The minimum direct gaps of crystals of four elements

In this section we turn to 15 crystals of four elements, whose minimum direct gaps were calculated with PBEsol using CP2K and are set out in the table below. The geometries on which these values rest were obtained earlier by relaxation with r2SCAN. Unlike the other columns, the mean atomic mass requires no calculation of this kind, since it is fixed by the formula alone.

| crystal | structure | minimum direct gap (eV) | mean atomic mass (u) |
|---|---|---|---|
| Li4TiCO6 | C2 | 4.226 | 15.30 |
| Li4ZrCO6 | C2 | 4.335 | 18.92 |
| BaMgC2O6 | R-3m | 4.179 | 28.17 |
| MgHfAl2O6 | P4/mmm | 2.910 | 35.28 |
| ZrHfTi2O8 | P2 | 3.077 | 41.12 |
| BaSrTi2O6 | P4/mmm | 1.996 | 41.67 |
| Sr3HfTi2O9 | Cmmm | 2.480 | 45.41 |
| Zr2HfGeO8 | Amm2 | 2.664 | 46.80 |
| ZrHf2Ti2O10 | R3m | 1.951 | 46.93 |
| Sr2HfTiO6 | Amm2 | 3.170 | 49.76 |
| Ba2TiSnO6 | P4mm | 2.982 | 53.72 |
| Rb2TaNbO6 | Fm-3m | 1.716 | 54.08 |
| Sr3HfSn2O9 | Cmmm | 2.891 | 54.85 |
| ScPb2PO6 | P4/mmm | 0.479 | 58.63 |
| Ag2WSnO6 | R-3 | 1.782 | 61.43 |

Comparing the mean atomic mass with the minimum direct gap, one finds that a higher mean atomic mass goes with a smaller minimum direct gap in most of the table. The tendency does not hold everywhere. Compared with BaSrTi2O6, Ba2TiSnO6 has the higher mean atomic mass (53.72 u against 41.67 u) but a minimum direct gap that is larger, 2.982 eV against 1.996 eV. The 3 crystals that contain carbon have a mean minimum direct gap of 4.247 eV, whereas the others average 2.341 eV.